### C-axis Drude plasma energy and net spin moment per atom for a set of crystals of space group P-6m2: calculated values

This section reports calculated c-axis Drude plasma energy and net spin moment per atom for 16 crystals of space group P-6m2. All values were obtained with PBE as implemented in VASP.

```
crystal	c-axis Drude plasma energy (eV)	net moment per atom (μB)
Mn2CoPd	4.4	2.309
Co3Rh	5.3	1.433
Co3Ir	4.6	1.347
Co3Cu	5.2	1.193
Co2NiPd	5.2	1.151
Co3Ru	4.6	1.129
Co2NiCu	5.4	0.987
Co2NiRu	4.4	0.873
CoNi2Pd	5.0	0.839
AlCo2Ni	4.5	0.834
Co2CuRu	5.0	0.650
AlCo2Cu	4.5	0.551
InCo2Sb	3.9	0.411
CoRu2Mo	5.5	0.371
CoRhRu2	5.1	0.255
TaVC2	6.6	0.170
```

Sorting the crystals by net spin moment per atom does not bring out any consistent trend in the c-axis Drude plasma energy. Of the crystals in the table, TaVC2 has the highest c-axis Drude plasma energy at 6.6 eV, and InCo2Sb the lowest at 3.9 eV.